## A comparison of band gaps among crystals that contain gallium

Here we give the band gaps for 12 crystals that contain gallium. These are calculated values, obtained with rSCAN in GPAW. The atomic positions and cell shapes had already been relaxed with r2SCAN, not with the method used for these calculations. Mean atomic masses were not computed in this study but derived from the formulas.

```
crystal         structure  mean atomic mass (u)  band gap (eV)
AlGaBi2            Pmc2_1                128.67           0.00
BaAlGa              P-6m2                 78.01           0.00
Ga3InAs4            Pm-3m                 77.96           0.00
GaAs          zinc blende                 72.32           0.98
Sc3Al3Ga2As8         Cmm2                 59.66           0.95
SrGaGeH              P3m1                 57.75           0.85
Al6GaAs6P              Cm                 50.87           1.76
ScAlGaIn3N6            Cm                 47.51           1.39
AlGaAsN               R3m                 46.41           0.00
GaN             rock salt                 41.87           1.05
GaAlP2             Pmc2_1                 39.66           1.74
Sc5GaN6             P-6m2                 31.55           1.38
```

There is a general trend for the mean atomic mass to fall as the band gap rises, although it does not hold for every crystal. The trend has exceptions. GaAs has a larger band gap than AlGaAsN (0.98 eV against 0.00 eV), yet its mean atomic mass, 72.32 u, is higher than that of AlGaAsN, 46.41 u.